### Computed band gaps of selected crystals of space group Pmmm that contain silicon

For 8 crystals of space group Pmmm that contain silicon, the band gaps were computed with PBE, using GPAW. The results are given in the table. Before these calculations, the structures were relaxed with a different method, PBEsol. Unlike the other columns, the mean atomic mass follows from the chemical formula and needs no calculation.

| crystal | band gap (eV) | mean atomic mass (u) |
|---|---|---|
| NiIr2RuSi8 | 0.0 | 64.07 |
| Zr2HfTaSi4 | 0.0 | 81.78 |
| Ti3TaSi4 | 0.0 | 54.61 |
| HfTi2NbSi4 | 0.0 | 59.93 |
| Ti2SiSnO8 | 1.4 | 30.88 |
| HfSiGe2O8 | 1.6 | 39.99 |
| Zr2SiSnO8 | 1.7 | 38.10 |
| Hf2SiSnO8 | 2.3 | 52.65 |

Crystals with a higher mean atomic mass mostly have a smaller band gap, though this is a tendency and not a strict rule. Compare Hf2SiSnO8 with Ti2SiSnO8. Although Hf2SiSnO8 has the higher mean atomic mass (52.65 u versus 30.88 u), its band gap of 2.3 eV is larger than the 1.4 eV of Ti2SiSnO8.

Calculations of this kind do not tell us whether all of these crystals can actually be made, and some of them exist only on paper.